We worked through 16 crystals that contain lithium in the unnamed plane-wave code, computing the minimum direct gap, mean nearest-neighbour distance, refractive index and effective electron mass of each with PBE, and the results went into the table below. These calculations could not show whether every one of these crystals can actually be made. Some exist only on paper.

```
crystal,structure,minimum direct gap (eV),mean nearest-neighbour distance (Å),long-wavelength refractive index,electron mass (mₑ)
Li2SnF6,P-31m,5.1,2.02,1.50,0.80
Li2O,antifluorite,5.2,2.00,1.71,0.52
LiAgCl2,Pmn2_1,2.4,2.44,1.75,0.44
LiAlO2,R-3m,6.3,1.98,1.76,0.50
Na5LiS6,Amm2,1.6,2.50,1.95,0.37
LiAgF2,R-3m,3.0,2.06,1.96,1.05
Li2S,antifluorite,4.2,2.47,1.97,0.40
Li3SI,R3,3.5,2.54,2.04,0.35
Li2Se,antifluorite,3.4,2.60,2.08,0.38
Li2ZrTeO6,R3,3.2,1.97,2.10,0.78
Li2Te,antifluorite,3.1,2.82,2.23,0.36
K2Li2GeSe4,Fddd,1.4,2.64,2.31,0.25
LiYTe2,R3m,2.1,2.86,2.31,2.28
Li2CdGeSe4,I-42m,1.3,2.47,2.52,0.17
LiAgH2,Pmn2_1,2.0,1.86,2.52,0.58
NaLi2Bi3S6,C2/m,1.5,2.78,3.01,0.26
```

Looking down the refractive index column, NaLi2Bi3S6 came out on top with 3.01, while Li2SnF6 was at the other end with 1.50. On the whole, refractive index and minimum direct gap pulled in opposite directions here. Where the refractive index was higher, the minimum direct gap was mostly smaller. Take Li3SI and LiAgCl2. Li3SI had a higher refractive index (2.04 vs. 1.75) but a larger minimum direct gap (3.5 eV vs. 2.4 eV), which went against the trend. Na5LiS6 had a refractive index of 1.95 and Li2S one of 1.97, nearly equal, yet the minimum direct gap of Na5LiS6 was 1.6 eV and that of Li2S was 4.2 eV. Down the group, Li2O 1.71, Li2S 1.97, Li2Se 2.08, Li2Te 2.23, each step gave a greater value of refractive index than the one before.